This table gives calculated values, not measured ones: the formation energy, density and minimum optical phonon frequency of 9 crystals that contain arsenic, obtained with PBEsol in the unnamed plane-wave code. We take the mean atomic mass from the formula, not from the calculations.

| crystal | structure | formation energy (eV/atom) | mean atomic mass (u) | density (g/cm³) | min. optical phonon at Γ (cm⁻¹) |
|---|---|---|---|---|---|
| AlB3As3N | P3m1 | 0.28 | 37.3 | 4.620 | −233.3 |
| AlGaIn2As4 | R3m | −0.26 | 78.3 | 5.116 | 36.8 |
| Al3CuAs2Se2 | P-4m2 | −0.51 | 56.5 | 4.257 | 55.9 |
| Al2In3As5 | R3m | −0.27 | 77.3 | 4.944 | 33.0 |
| Al5SbAs2P2 | Imm2 | −0.40 | 46.8 | 3.385 | 58.1 |
| Nb2AsC | P6_3/mmc | −0.75 | 68.2 | 8.070 | 114.9 |
| Ni2SbAs | P-6m2 | −0.29 | 78.5 | 8.472 | 122.9 |
| Ga5Sb4As | R3m | −0.14 | 91.1 | 5.527 | 33.4 |
| Ga4InAs5 | R3m | −0.27 | 76.8 | 5.373 | 36.5 |

AlB3As3N has the highest formation energy in the table, at 0.28 eV/atom, and Nb2AsC the lowest, at −0.75 eV/atom. Ranking the crystals by minimum optical phonon frequency and by formation energy gives broadly opposite orders, with a higher minimum optical phonon frequency usually meaning a lower formation energy. Counter to this tendency, the formation energy of Ni2SbAs (−0.29 eV/atom) is higher than that of Al3CuAs2Se2 (−0.51 eV/atom), even though the minimum optical phonon frequency of Ni2SbAs is higher (122.9 cm⁻¹ vs 55.9 cm⁻¹).

We report imaginary phonon frequencies as negative numbers in the table. A structure with one or more of them is not stable in this form.